Here are 12 crystals that contain boron, each with its shortest interatomic distance, minimum direct gap and width of the top valence band. The numbers come from calculations with PBEsol, run in the unnamed plane-wave code.

\begin{tabular}{lrrrr}
\hline
crystal & structure & shortest distance (Å) & minimum direct gap (eV) & top valence band width (eV) \\
\hline
BaZnBO3F & P-6 & 1.380 & 4.3 & 0.6 \\
B4C & Cm & 1.432 & 3.0 & 1.0 \\
BiB & zinc blende & 2.363 & 0.5 & 4.3 \\
Al3BC & P6\_3/mmc & 2.004 & 1.6 & 2.1 \\
BAs & zinc blende & 2.065 & 3.2 & 5.3 \\
BN & wurtzite & 1.559 & 8.2 & 5.5 \\
BN & zinc blende & 1.561 & 8.8 & 6.6 \\
CsBH4 & F-43m & 1.235 & 5.5 & 0.3 \\
BP & zinc blende & 1.957 & 3.4 & 5.6 \\
B2O3 & Cmc2\_1 & 1.381 & 8.7 & 0.6 \\
BAs & P6\_422 & 2.112 & 2.1 & 3.0 \\
BAs & P4\_2/mnm & 2.045 & 1.1 & 3.6 \\
\hline
\end{tabular}

Of all the crystals here, BiB has the largest shortest interatomic distance, at 2.363 Å. CsBH4 has the smallest, at 1.235 Å. There is a clear tendency here. The minimum direct gap is usually smaller when the shortest interatomic distance is larger. Compare BN (zinc blende) with BaZnBO3F. The shortest interatomic distance is 1.561 Å for BN (zinc blende) and 1.380 Å for BaZnBO3F. The minimum direct gap is 8.8 eV for BN (zinc blende) and 4.3 eV for BaZnBO3F. So BN (zinc blende) has the larger shortest interatomic distance but the larger minimum direct gap.